The table lists 10 crystals with the zinc-blende structure with their bulk modulus and lattice parameter a, all calculated with PET-OMat-S in UPET.

| crystal | bulk modulus (GPa) | a (Å) |
|---|---|---|
| CaTe | 23.8 | 7.114 |
| AgI | 26.3 | 6.628 |
| YSb | 36.2 | 6.957 |
| GeSn | 43.5 | 6.214 |
| InAs | 49.0 | 6.192 |
| CuCl | 52.0 | 5.403 |
| GaAs | 59.0 | 5.755 |
| AlAs | 66.9 | 5.733 |
| NiSe | 86.0 | 5.322 |
| BAs | 127.5 | 4.818 |

In most cases a crystal whose lattice parameter a is larger than another's has a bulk modulus that is lower. Compare YSb and AgI: the lattice parameter a is 6.957 Å for YSb and 6.628 Å for AgI, while the bulk modulus is 36.2 GPa and 26.3 GPa. So here the larger lattice parameter a goes with the higher bulk modulus. The series BAs 127.5 GPa, AlAs 66.9 GPa, GaAs 59.0 GPa, InAs 49.0 GPa differs in one element only, taken from successive rows of one group. The bulk modulus falls throughout.